### Screening of crystals of space group Pmm2 that contain nitrogen: lattice parameter a and density

The table below lists the lattice parameter a and density of 7 crystals of space group Pmm2 that contain nitrogen, calculated with MACE-MPA-0 in MACE. The mean atomic mass given in the table is not a calculated quantity. It follows directly from the chemical formula.

```
crystal     a (Å)  density (g/cm³)  mean atomic mass (u)
CrWN2       2.772            12.08                    66
Nb3AlCN3    3.101             6.98                    45
ZrTi3V2N6   3.031             5.95                    35
GaIn3As3N   3.993             5.62                    82
YSc3AlInN6  3.228             5.26                    37
Al2Ga2PN3   3.270             4.21                    33
Sc3GaN4     3.639             4.19                    33
```

On the whole, a larger lattice parameter a is accompanied by a lower density. GaIn3As3N and Al2Ga2PN3 go against this tendency. GaIn3As3N has the larger lattice parameter a of the two (3.993 Å against 3.270 Å). Yet its density is higher: 5.62 g/cm³ against 4.21 g/cm³. Of the crystals in the table, 3 contain gallium. Their lattice parameter a averages 3.634 Å, against 3.033 Å for the others. Among the crystals in the table, GaIn3As3N has the largest lattice parameter a, at 3.993 Å, and CrWN2 has the smallest lattice parameter a, at 2.772 Å.